# Crystals of space group P6/mmm: maximum atomic spin moments

We calculate the maximum atomic spin moments of 10 crystals of space group P6/mmm. We use PBE and run the calculations in VASP. The table below shows the results. The formula fixes the mean atomic mass. The calculations do not produce it.

```
crystal      max. spin moment of an atom (μB)  mean atomic mass (u)
SrAl9Fe2                                  0.0                 36.85
Lu3Ni11C4                                 0.0                 67.70
MgCo6Si4Ge2                               0.0                 48.88
InCo6Ge6                                  0.0                 69.55
LuNi5                                     0.4                 78.07
Ta7Fe3B8                                  1.8                 84.48
Y3Fe13Si2                                 2.2                 58.27
ErZn5                                     2.4                 82.36
Lu5Fe19C6                                 2.5                 66.93
CaMn2Zn3                                  3.4                 57.68
```

The mean atomic mass of Lu3Ni11C4 is 67.70 u. The mean atomic mass of Lu5Fe19C6 is 66.93 u, nearly the same. Yet the maximum atomic spin moment is 0.0 μB for Lu3Ni11C4 and 2.5 μB for Lu5Fe19C6. Compare the mean atomic mass with the maximum atomic spin moment. No clear trend links them in this set.